Below are calculated density and mean nearest-neighbour distance for 6 crystals of space group Cmmm that contain lead. The calculations used LDA and ran in GPAW 26.7.0.

| crystal | density (g/cm³) | mean nearest-neighbour distance (Å) |
|---|---|---|
| Na3Pb2 | 5.64 | 3.25 |
| BaZr2PbO6 | 7.46 | 2.19 |
| K2WPbF12 | 4.52 | 2.00 |
| TiPbO4 | 7.49 | 1.98 |
| GePbO4 | 8.38 | 1.93 |
| SiPbO4 | 7.88 | 1.84 |

Sort the crystals by mean nearest-neighbour distance, and the density mostly falls as you go. The tendency does not hold for Na3Pb2 and K2WPbF12. With 3.25 Å against 2.00 Å, Na3Pb2 has the larger mean nearest-neighbour distance, but with 5.64 g/cm³ against 4.52 g/cm³, its density is higher.